# Crystals that contain indium: calculated minimum direct gaps

Calculations with VASP 6.6.1 at the HSE06 level yielded the minimum direct gaps reported below for 11 crystals that contain indium. All calculations were carried out on structures that had been relaxed beforehand using r2SCAN. The column of mean atomic masses is derived from the formulas and is not a result of the calculations.

\begin{tabular}{lrrr}
\hline
crystal & structure & mean atomic mass (u) & minimum direct gap (eV) \\
\hline
ScInN2 & R-3m & 46.9 & 3.6 \\
In2S3 & I4\_1md & 65.2 & 2.9 \\
ScAlIn2N4 & P2/m & 44.7 & 2.5 \\
AlGa4In3N8 & Pm & 47.6 & 1.9 \\
YScIn2N4 & P3m1 & 52.4 & 1.8 \\
YIn4N5 & I4/m & 61.8 & 1.8 \\
In2Se3 & Pnma & 93.3 & 1.7 \\
In2CdGeP4 & I-42m & 67.3 & 1.5 \\
AlIn2As2P & Cm & 72.9 & 1.5 \\
AlGa6InSb8 & F-43m & 95.9 & 0.8 \\
Ga2In3As3P2 & R3m & 77.1 & 0.7 \\
\hline
\end{tabular}

The largest minimum direct gap in the table is found for ScInN2, at 3.6 eV, and the smallest for Ga2In3As3P2, at 0.7 eV. Across the table, the mean atomic mass generally runs opposite to the minimum direct gap: where the minimum direct gap is larger, the mean atomic mass is usually lower. This trend does not hold for every pair, however. Of In2S3 and AlGa4In3N8, In2S3 has the larger minimum direct gap (2.9 eV against 1.9 eV), yet its mean atomic mass (65.2 u) is higher than that of AlGa4In3N8 (47.6 u). A mean minimum direct gap of 2.6 eV is found for the 3 crystals that contain scandium, against 1.6 eV for the remaining crystals.